## Values of maximum zone-centre phonon frequencies without LO shift for crystals that contain arsenic

The maximum zone-centre phonon frequencies without LO shift shown here for 13 crystals that contain arsenic come from PBE calculations run in VASP 6.6.1. The mean atomic mass isn't a calculated result. It follows directly from the formula.

| crystal | mean atomic mass (u) | max. phonon at Γ, no LO shift (cm⁻¹) |
|---|---|---|
| AlAsO4 (I-4) | 27.7 | 933.5 |
| InAsO4 (Cmmm) | 42.3 | 738.0 |
| AlInAsN (Pmm2) | 57.7 | 693.7 |
| Fe2SbAsS2 (Pc) | 62.1 | 442.1 |
| GaAl3As4 (P-4m2) | 56.3 | 376.2 |
| BaLiAs (P-6m2) | 73.1 | 339.0 |
| Ga4SbAsP2 (Pm) | 67.2 | 335.1 |
| AlIn2SbAs2 (I-4m2) | 88.0 | 316.0 |
| LiCrAsI (P3m1) | 65.2 | 307.2 |
| BaSrMg4As4 (P-3m1) | 62.2 | 287.2 |
| CaAl2InAs (P3m1) | 56.8 | 245.7 |
| RbZn4As3 (P4/mmm) | 71.5 | 216.7 |
| InAs (zinc blende) | 94.9 | 199.4 |

Crystals with a higher mean atomic mass tend to have a lower maximum zone-centre phonon frequency without LO shift. BaLiAs and CaAl2InAs go against the trend. With 73.1 u against 56.8 u, BaLiAs has the higher mean atomic mass, yet its maximum zone-centre phonon frequency without LO shift of 339.0 cm⁻¹ is higher than the 245.7 cm⁻¹ of CaAl2InAs.

AlInAsN and CaAl2InAs have nearly the same mean atomic mass (57.7 u and 56.8 u), but clearly different values of maximum zone-centre phonon frequency without LO shift: 693.7 cm⁻¹ and 245.7 cm⁻¹. The highest maximum zone-centre phonon frequency without LO shift in the table belongs to AlAsO4, at 933.5 cm⁻¹, and the lowest maximum zone-centre phonon frequency without LO shift belongs to InAs, at 199.4 cm⁻¹.